For 15 crystals of space group P31m, we collect here the elastic constant C33, density and elastic constant C12 as obtained from PET-OMat-S+D3(BJ) calculations carried out in UPET 0.3.1.

| crystal | C33 (GPa) | density (g/cm³) | C12 (GPa) |
|---|---|---|---|
| Hg6TeS5 | 83 | 7.543 | 44.7 |
| In5BN6 | 264 | 6.829 | 113.8 |
| ScIn5N6 | 200 | 6.275 | 102.5 |
| AlGa3In2N6 | 309 | 6.032 | 107.1 |
| MgZn3Hg2Se6 | 103 | 5.985 | 41.9 |
| In6As5N | 117 | 5.753 | 46.6 |
| Cd6Te5Se | 70 | 5.724 | 35.5 |
| Sn3Se5S | 36 | 5.720 | 37.4 |
| MgZn3Pb2Se6 | 73 | 5.521 | 27.0 |
| Cd6TeS5 | 87 | 5.004 | 47.0 |
| GaIn2B3P3N3 | 375 | 4.949 | 71.3 |
| MgZn3Be2Se6 | 124 | 4.698 | 50.6 |
| MgZn3Sn2Se6 | 72 | 4.685 | 28.1 |
| Zn6TeS5 | 136 | 4.533 | 53.9 |
| Sc2Al3InN6 | 278 | 4.085 | 102.5 |

Within this table, the density and the elastic constant C12 show no clear relation to each other. A similar density does not guarantee a similar elastic constant C12. For AlGa3In2N6 and MgZn3Hg2Se6, the densities are 6.032 g/cm³ and 5.985 g/cm³, while the elastic constants C12 are 107.1 GPa and 41.9 GPa. A consistent rise in density appears down the group in the series Zn6TeS5 4.533 g/cm³, Cd6TeS5 5.004 g/cm³, Hg6TeS5 7.543 g/cm³. The highest density in the table belongs to Hg6TeS5 (7.543 g/cm³), and the lowest to Sc2Al3InN6 (4.085 g/cm³).